**Calculated density and volume per atom for crystals of space group C2/m**

Calculated values of density and volume per atom are given for 20 crystals of space group C2/m. The calculations used PBE in VASP 6.6.1. Mean atomic masses are taken from the formulae, not from the calculations.

| crystal | density (g/cm³) | mean atomic mass (u) | volume per atom (Å³) |
|---|---|---|---|
| SiB5C | 2.52 | 13 | 8.9 |
| Al3B2P | 2.72 | 22 | 13.6 |
| MgAlC2N2 | 2.74 | 17 | 10.4 |
| MgScC2N2 | 2.88 | 20 | 11.7 |
| RbGeN | 3.29 | 57 | 28.9 |
| PrBe3Si | 3.96 | 39 | 16.4 |
| ZrH5 | 4.22 | 16 | 6.3 |
| In2Si2O7 | 4.83 | 36 | 12.4 |
| Sr3Zn2As4 | 4.90 | 77 | 26.1 |
| Ga2H | 5.40 | 47 | 14.4 |
| Ga2O3 | 5.66 | 37 | 11.0 |
| Li3Cd2Pb2 | 6.00 | 94 | 26.1 |
| Cd3O4 | 6.56 | 57 | 14.5 |
| WS3 | 6.66 | 70 | 17.5 |
| Nb2C3 | 7.11 | 44 | 10.4 |
| Cu | 8.76 | 64 | 12.0 |
| MgW | 10.09 | 104 | 17.1 |
| Tm2N | 10.32 | 117 | 18.9 |
| Ru4B | 11.28 | 83 | 12.2 |
| Au | 18.19 | 197 | 18.0 |

Where the volume per atom is larger, the mean atomic mass is mostly higher too. RbGeN and MgW run against this: RbGeN has the larger volume per atom (28.9 Å³ against 17.1 Å³), yet its mean atomic mass is lower, 57 u against 104 u.